The table lists the effective hole mass, formation energy and effective electron mass of 7 crystals that contain strontium, calculated with revTPSS in VASP.

| crystal | structure | hole mass (mₑ) | formation energy (eV/atom) | electron mass (mₑ) |
|---|---|---|---|---|
| BaSrZnTeO6 | F-43m | 1.1 | -2.04 | 0.2 |
| Sr2ZnTeO6 | Fm-3m | 1.1 | -2.06 | 0.2 |
| SrCaTeS | R3m | 0.4 | -1.99 | 0.4 |
| Sr2PbO4 | I4/mmm | 1.4 | -2.04 | 0.4 |
| Sr2NbSbO6 | I4/m | 0.3 | -2.40 | 0.5 |
| Sr2SiO4 | I4/mmm | 1.1 | -2.91 | 0.5 |
| Sr2NbBiO6 | I4/m | 0.4 | -2.41 | 0.6 |

The formation energy ranges from -2.91 eV/atom for Sr2SiO4 to -1.99 eV/atom for SrCaTeS. As a rule, where the formation energy is higher, the effective electron mass is smaller. SrCaTeS and Sr2ZnTeO6 run against this: SrCaTeS has the higher formation energy (-1.99 eV/atom against -2.06 eV/atom), yet its effective electron mass is larger (0.4 mₑ against 0.2 mₑ). The mean formation energy is -2.03 eV/atom among the 3 crystals that contain tellurium and -2.44 eV/atom among the rest.